Calculated formation energy and density for crystals of space group Pmm2 that contain selenium

For 13 crystals of space group Pmm2 that contain selenium we have calculated the formation energy and density with PBE, using CP2K 2026.2, and the results are collected in the following table. The mean atomic mass listed in the table follows from the formula of each crystal and does not depend on the calculations.

| crystal | mean atomic mass (u) | formation energy (eV/atom) | density (g/cm³) |
|---|---|---|---|
| SrTiSeO2 | 49.29 | −2.378 | 4.4 |
| Sc2ZrAs2SeS | 63.14 | −1.311 | 4.7 |
| Ge4Te2SeS | 82.09 | −0.162 | 5.4 |
| Zn3CdTeSe3 | 84.13 | −0.628 | 5.2 |
| Zn3CdTe2SeS | 84.35 | −0.574 | 5.1 |
| MgCd2SnSe4 | 85.46 | −0.623 | 4.2 |
| Zn2Cd2Te2SeS | 90.23 | −0.551 | 5.2 |
| ZnCd3Te2SeS | 96.11 | −0.537 | 5.2 |
| Cd8Te3Se3S2 | 98.94 | −0.396 | 6.0 |
| Sn4Te2SeS | 105.13 | −0.344 | 5.7 |
| CsInTeSe | 113.58 | −0.671 | 4.2 |
| Cd2Hg2Te3Se | 135.97 | −0.422 | 6.4 |
| Pb4Te2SeS | 149.38 | −0.462 | 7.7 |

The formation energy ranges from −2.378 eV/atom for SrTiSeO2 up to −0.162 eV/atom for Ge4Te2SeS. On the whole, crystals with a higher density also tend to have a higher formation energy, although the trend is not without exceptions. Pb4Te2SeS is one case that doesn't fit. Its density of 7.7 g/cm³ is higher than the 5.4 g/cm³ of Ge4Te2SeS. Its formation energy of −0.462 eV/atom is lower than the −0.162 eV/atom of Ge4Te2SeS. Another case of this kind is Sc2ZrAs2SeS set beside MgCd2SnSe4: the density of Sc2ZrAs2SeS is higher (4.7 g/cm³ versus 4.2 g/cm³), whereas its formation energy is lower, −1.311 eV/atom against −0.623 eV/atom for MgCd2SnSe4. Splitting the table into the 10 crystals that contain tellurium and those that do not, we find mean values of the formation energy of −0.475 eV/atom and −1.437 eV/atom respectively.